Here is a table of 8 crystals of space group R-3m that contain nitrogen with their mean nearest-neighbour distance, elastic constant C33 and elastic constant C44, all calculated with MACE-MPA-0 in MACE 0.3.16.

| crystal | mean nearest-neighbour distance (Å) | C33 (GPa) | C44 (GPa) |
|---|---|---|---|
| Sc2Hf2InN5 | 2.28 | 241.86 | 22.0 |
| Y3Ga2N5 | 2.32 | 332.29 | 41.5 |
| Hf3Sn3N8 | 2.14 | 274.23 | 59.9 |
| Ge3Sn3N8 | 2.00 | 349.75 | 94.8 |
| Y2ScAlN4 | 2.27 | 413.22 | 110.6 |
| LaZrN2 | 2.39 | 356.44 | 112.2 |
| ZrV4N5 | 2.08 | 414.85 | 119.8 |
| ZrHf2Nb2N5 | 2.24 | 384.67 | 155.7 |

I could not see any consistent connection between the elastic constants C44 and the mean nearest-neighbour distances in this set. Looking at the mean nearest-neighbour distance, the range runs from 2.00 Å for Ge3Sn3N8 up to 2.39 Å for LaZrN2.